### Calculated electron–phonon coupling constant, basal-plane product of resistivity and mean free path and phonon-limited resistivity at 300 K of crystals of space group I4/mmm

The table below summarises the electron–phonon coupling constant, basal-plane product of resistivity and mean free path and phonon-limited resistivity at 300 K of 8 crystals of space group I4/mmm. All values were obtained from r2SCAN calculations performed in the unnamed code.

```
crystal   electron–phonon coupling λ  basal-plane product of resistivity and mean free path (×10⁻¹⁶ Ω m²)  resistivity from phonons at 300 K (μΩ cm)
Al4CuW                          0.17                                                               28.910                                         10
Al4CuMo                         0.17                                                               28.661                                         11
NbNi2Si2                        0.30                                                               16.251                                         28
ZrNi2Si2                        0.30                                                               11.711                                         13
HfNi2Si2                        0.30                                                               11.914                                         12
TaNi2Si2                        0.35                                                               14.705                                         25
InAu2                           0.51                                                                9.024                                          9
In                              1.24                                                                7.545                                         11
```

Al4CuW shows the largest basal-plane product of resistivity and mean free path of the set (28.910 ×10⁻¹⁶ Ω m²). At the other end lies In, with 7.545 ×10⁻¹⁶ Ω m². In broad terms, the basal-plane product of resistivity and mean free path tends to be smaller where the electron–phonon coupling constant is larger. TaNi2Si2 and ZrNi2Si2 run counter to this tendency. The electron–phonon coupling constant of TaNi2Si2 (0.35) exceeds that of ZrNi2Si2 (0.30), whereas the basal-plane product of resistivity and mean free path of TaNi2Si2 (14.705 ×10⁻¹⁶ Ω m²) is larger than that of ZrNi2Si2 (11.711 ×10⁻¹⁶ Ω m²).